Crystals that contain silicon: band gaps

I calculated the band gaps of 6 crystals that contain silicon with LDA, using VASP, and put the results in the table below. Before these calculations, the geometries had already been relaxed with PBEsol. I didn't compute the mean atomic mass. It is simply worked out from the formula.

```
crystal	band gap (eV)	mean atomic mass (u)
Si3N4 (P31c)	4.5	20.04
Sc3Si6N11 (P4bm)	2.3	22.87
Si5SnC6 (Pm)	0.9	27.60
HfTi3Si8 (C222)	0.0	45.56
Fe3Si (Fm-3m)	0.0	48.91
Ti2SiGe (P-6m2)	0.0	49.11
```

As a rough trend, the entries with a larger band gap have a lower mean atomic mass.